## Calculated band gaps for crystals that contain oxygen

We ran HSE03 calculations in the unnamed plane-wave code on 7 crystals that contain oxygen, and what you see in the table are the resulting band gaps. The structures weren't relaxed again. They had been relaxed with LDA before. Keep in mind that the mean atomic mass comes from the formula, not from the calculations.

| crystal | band gap (eV) | mean atomic mass (u) |
|---|---|---|
| Sc2O3 (R-3c) | 5.886 | 27.6 |
| MgV2O6 (C2/m) | 3.706 | 24.7 |
| MgVPO6 (Cm) | 3.590 | 22.5 |
| CaCo2O4 (Pnma) | 3.341 | 31.7 |
| La2MnRuO6 (Fm-3m) | 0.000 | 53.0 |
| MnPt6O8 (Fm-3m) | 0.000 | 90.2 |
| Gd2MnRuO6 (Fm-3m) | 0.000 | 56.7 |

The 3 crystals that contain manganese have a mean band gap of 0.000 eV, and the rest have one of 4.131 eV. There's a tendency here in the other direction. Where the band gap is larger, the mean atomic mass is usually lower. Against the trend, Sc2O3 has a larger band gap than MgVPO6, 5.886 eV against 3.590 eV, and a mean atomic mass that is higher, 27.6 u against 22.5 u.